**Films that contain molybdenum: density of states near the Fermi level, surface energy, work function and mean nearest-neighbour distance**

Calculated values (PBEsol, GPAW) of the density of states near the Fermi level, surface energy, work function and mean nearest-neighbour distance for 14 films that contain molybdenum follow.

```
crystal          crystal structure    film  DOS within 0.2 eV of the Fermi level (states/eV per atom)  surface energy (J/m²)  work function (eV)  mean nearest-neighbour distance (Å)
MoSi2C3(010)                  Imm2  14.4 Å                                                      0.389                   1.72                 5.2                               1.8645
W3Mo2(001)                    C2/m   5.0 Å                                                      0.982                   3.68                 3.9                               2.5821
MoP2(100)                     C2/m  11.1 Å                                                      0.371                   1.73                 4.7                               2.3958
MoAs2(100)                    C2/m  15.8 Å                                                      0.524                   1.35                 4.5                               2.5406
MoP(11-20)                 WC type   9.6 Å                                                      0.907                   2.72                 4.6                               2.4068
MoB2(11-20)                 P6/mmm   4.5 Å                                                      0.602                   2.63                 5.3                               1.9336
WMo2(001)                   I4/mmm   9.4 Å                                                      0.969                   3.55                 4.0                               2.6390
TiMoC(11-20)                  P3m1   6.0 Å                                                      0.878                   3.34                 3.6                               2.0366
WMo(001)                      Imma   8.9 Å                                                      0.858                   3.36                 4.8                               2.6526
Al12Mo(001)                   Im-3   3.8 Å                                                      0.692                   1.38                 4.2                               2.6702
MoN(110)                    I4/mmm   8.0 Å                                                      0.512                   1.99                 3.8                               1.9995
KAgMo2C2(11-20)              P-6m2   9.3 Å                                                      0.673                   1.01                 2.7                               2.2049
W2Mo(001)                   I4/mmm   9.4 Å                                                      0.981                   4.33                 4.3                               2.6461
Zr3MoC4(010)                  C2/m   4.9 Å                                                      0.438                   3.25                 3.6                               2.1427
```

Of all entries, W2Mo(001) has the highest surface energy, at 4.33 J/m², and KAgMo2C2(11-20) the lowest, at 1.01 J/m². As a rule, a higher surface energy goes with a higher density of states near the Fermi level, though not in every case. Zr3MoC4(010) and Al12Mo(001) do not fit. The surface energy is higher for Zr3MoC4(010) (3.25 J/m² against 1.38 J/m²), while the density of states near the Fermi level of Zr3MoC4(010) is lower (0.438 states/eV per atom against 0.692 states/eV per atom).